Table of mean nearest-neighbour distance and band gap for sheets that contain gallium

Values of mean nearest-neighbour distance and band gap are given for 7 sheets that contain gallium. They were obtained from PW91 calculations run in VASP.

| crystal | mean nearest-neighbour distance (Å) | band gap (eV) |
|---|---|---|
| Al3GaIn2S9 | 2.37 | 1.843 |
| GaIn2Sb3Te3Se6 | 2.78 | 0.570 |
| GaInSe2 | 2.53 | 1.489 |
| GaInS2 | 2.40 | 1.870 |
| GaIn2Sb3S9 | 2.57 | 0.950 |
| GaIn2Bi3S9 | 2.59 | 1.273 |
| GaInTe2 | 2.68 | 1.325 |

GaIn2Sb3Te3Se6 has the largest mean nearest-neighbour distance in the table, 2.78 Å. The smallest is that of Al3GaIn2S9, 2.37 Å. The table shows a broad inverse relation between band gap and mean nearest-neighbour distance: a larger band gap usually accompanies a smaller mean nearest-neighbour distance. An exception is GaInTe2: its band gap is larger than that of GaIn2Sb3S9 (1.325 eV against 0.950 eV), yet its mean nearest-neighbour distance is larger (2.68 Å against 2.57 Å).